### Computed density and mean nearest-neighbour distance for a set of crystals that contain beryllium

Calculations with PBEsol0 in VASP 6.6.1 yielded the density and mean nearest-neighbour distance of 6 crystals that contain beryllium, which are listed below. The values of the mean atomic mass derive from the formula of each crystal, not from the calculations.

\begin{tabular}{lrrrr}
\hline
crystal & structure & density (g/cm³) & mean nearest-neighbour distance (Å) & mean atomic mass (u) \\
\hline
BeCu2GeSe4 & I-4 & 5.519 & 2.28 & 65.6 \\
Be2SiSnAs4 & I-4 & 4.831 & 2.29 & 58.1 \\
Be2SiSnSb2As2 & P1 & 5.135 & 2.35 & 69.8 \\
BeCu2GeTe2Se2 & C2 & 5.808 & 2.35 & 77.7 \\
BeCu2GeTe4 & I-4 & 6.013 & 2.48 & 89.9 \\
Be2SiSnSb4 & I-4 & 5.316 & 2.49 & 81.5 \\
\hline
\end{tabular}

The data suggest that the density is generally higher in crystals whose mean atomic mass is higher. Not all crystals follow this pattern. The mean atomic mass is higher for Be2SiSnSb2As2 (69.8 u) than for BeCu2GeSe4 (65.6 u), whereas the density of Be2SiSnSb2As2 (5.135 g/cm³) is lower than that of BeCu2GeSe4 (5.519 g/cm³). Density equals the mean atomic mass divided by the volume per atom. For Be2SiSnSb2As2, the heavier atoms are outweighed by a volume per atom of 22.562 Å³, compared with 19.730 Å³ for BeCu2GeSe4, and Be2SiSnSb2As2 is therefore the less dense crystal. Among the crystals considered, BeCu2GeTe4 has the highest density (6.013 g/cm³) and Be2SiSnAs4 the lowest (4.831 g/cm³).